This log entry collects the formation energy, density and volume per atom of 18 crystals that contain sodium, calculated at the MACE-MPA-0 level in MACE. The column for mean atomic mass is fixed by each formula and was not calculated.

```json
[
  {"crystal": "NaReO4", "structure": "I4_1/amd", "formation energy (eV/atom)": -1.950, "density (g/cm³)": 4.31, "mean atomic mass (u)": 46, "volume per atom (Å³)": 17.5},
  {"crystal": "Na4PtRuSb4", "structure": "C2/m", "formation energy (eV/atom)": -0.243, "density (g/cm³)": 5.64, "mean atomic mass (u)": 88, "volume per atom (Å³)": 25.8},
  {"crystal": "CsNaCd8Sb6", "structure": "Pmmm", "formation energy (eV/atom)": -0.144, "density (g/cm³)": 5.78, "mean atomic mass (u)": 112, "volume per atom (Å³)": 32.1},
  {"crystal": "NaAg7O4", "structure": "R-3m", "formation energy (eV/atom)": -0.333, "density (g/cm³)": 6.11, "mean atomic mass (u)": 70, "volume per atom (Å³)": 19.1},
  {"crystal": "K4Na4I3ClO2", "structure": "Amm2", "formation energy (eV/atom)": -1.404, "density (g/cm³)": 2.69, "mean atomic mass (u)": 50, "volume per atom (Å³)": 30.8},
  {"crystal": "NaNbO3", "structure": "Amm2", "formation energy (eV/atom)": -2.569, "density (g/cm³)": 4.14, "mean atomic mass (u)": 33, "volume per atom (Å³)": 13.1},
  {"crystal": "K3Ba2NaSn2O8", "structure": "P1", "formation energy (eV/atom)": -1.884, "density (g/cm³)": 4.53, "mean atomic mass (u)": 49, "volume per atom (Å³)": 17.9},
  {"crystal": "NaSrSn2O6", "structure": "Cmmm", "formation energy (eV/atom)": -1.900, "density (g/cm³)": 5.46, "mean atomic mass (u)": 44, "volume per atom (Å³)": 13.5},
  {"crystal": "Na3NbO8", "structure": "I-42m", "formation energy (eV/atom)": -1.478, "density (g/cm³)": 2.97, "mean atomic mass (u)": 24, "volume per atom (Å³)": 13.5},
  {"crystal": "NaNb2BiO6", "structure": "P4mm", "formation energy (eV/atom)": -2.182, "density (g/cm³)": 6.30, "mean atomic mass (u)": 51, "volume per atom (Å³)": 13.5},
  {"crystal": "Na2SO", "structure": "P31m", "formation energy (eV/atom)": -1.121, "density (g/cm³)": 2.18, "mean atomic mass (u)": 24, "volume per atom (Å³)": 17.9},
  {"crystal": "KNaAu2", "structure": "P4/mmm", "formation energy (eV/atom)": -0.277, "density (g/cm³)": 7.01, "mean atomic mass (u)": 114, "volume per atom (Å³)": 27.0},
  {"crystal": "Ba2NaIO6", "structure": "Fm-3m", "formation energy (eV/atom)": -1.973, "density (g/cm³)": 5.69, "mean atomic mass (u)": 52, "volume per atom (Å³)": 15.2},
  {"crystal": "NaIn2", "structure": "I4/mmm", "formation energy (eV/atom)": -0.114, "density (g/cm³)": 5.19, "mean atomic mass (u)": 84, "volume per atom (Å³)": 26.9},
  {"crystal": "NaLu2AgO4", "structure": "I-4m2", "formation energy (eV/atom)": -2.683, "density (g/cm³)": 8.39, "mean atomic mass (u)": 68, "volume per atom (Å³)": 13.5},
  {"crystal": "RbNa2BO3", "structure": "Pmmn", "formation energy (eV/atom)": -2.078, "density (g/cm³)": 3.16, "mean atomic mass (u)": 27, "volume per atom (Å³)": 14.3},
  {"crystal": "Na12CuAgHg2O8", "structure": "Amm2", "formation energy (eV/atom)": -1.106, "density (g/cm³)": 3.60, "mean atomic mass (u)": 41, "volume per atom (Å³)": 18.8},
  {"crystal": "KNa3Br2O", "structure": "Immm", "formation energy (eV/atom)": -1.517, "density (g/cm³)": 2.62, "mean atomic mass (u)": 41, "volume per atom (Å³)": 25.7}
]
```

Of all entries, CsNaCd8Sb6 comes out with the largest volume per atom (32.1 Å³) and NaNbO3 with the smallest volume per atom (13.1 Å³). Crystals with a higher formation energy tend to have a larger volume per atom as well, though not in every case. An exception is Na3NbO8 against NaReO4. Its formation energy is higher (-1.478 eV/atom against -1.950 eV/atom), yet its volume per atom is smaller (13.5 Å³ against 17.5 Å³). Mean volume per atom: 17.4 Å³ for the 14 crystals that contain oxygen, 27.9 Å³ for all others. These calculations do not show whether all of these crystals can be made. Some exist only on paper.